### Table of density of states near the Fermi level and work function, films with (010) faces that contain aluminium

This entry records calculated density of states near the Fermi level and work function for 9 films with (010) faces that contain aluminium. All values were obtained with PBEsol as implemented in Quantum ESPRESSO.

```
crystal,crystal structure,film,DOS within 0.2 eV of the Fermi level (states/eV per atom),work function (eV)
TiAl3NiPt(010),Amm2,7.8 Å,0.6,4.458
ZnAl4Ag2Pd(010),Amm2,4.5 Å,0.5,4.436
Al4RuMo(010),Cmmm,16.9 Å,0.6,3.843
Ti2Al3Ir(010),–,"12 Å, Ir at the surface",0.7,4.188
AlBPN(010),Cm,4.6 Å,0.3,4.385
AlFeCo2(010),–,"8 Å, Al at the surface",0.9,4.774
Al6Ni5Cu(010),Cmmm,18.3 Å,0.4,4.782
ZnAl2Ga2Pt(010),R3m,8.4 Å,0.5,4.476
MgAl4(010),P-1,18.8 Å,0.4,4.153
```

The largest work function in the table belongs to Al6Ni5Cu(010), at 4.782 eV. The smallest belongs to Al4RuMo(010), at 3.843 eV. For these crystals, knowing the density of states near the Fermi level gives little indication of the work function.